Crystals of space group C2/m that contain phosphorus: formation energy and volume per atom

This table contains calculated values of formation energy and volume per atom for 10 crystals of space group C2/m that contain phosphorus. All calculations were done in VASP 6.6.1 using PBE.

```
crystal    formation energy (eV/atom)  volume per atom (Å³)
NiMo2P                         -0.416                 13.20
FeNiW4P6                       -0.398                 14.06
CaZrPd4P4                      -0.767                 16.30
TaNbP2                         -0.575                 16.61
NiP2S4                         -0.011                 18.69
Ga6SbPS4                       -0.282                 19.46
Ga6SbPSe4                      -0.268                 21.05
Pb2AsPS6                       -0.041                 21.64
Ga6SbPTe4                      -0.127                 24.12
Sr2LaTaP4                      -1.034                 24.51
```

A clear trend of the formation energy with the volume per atom is not found for these crystals. The largest volume per atom in the table is that of Sr2LaTaP4, 24.51 Å³, and the smallest is that of NiMo2P, 13.20 Å³.

With PBE, volumes tend to come out slightly too large, so the calculated densities are slightly too low.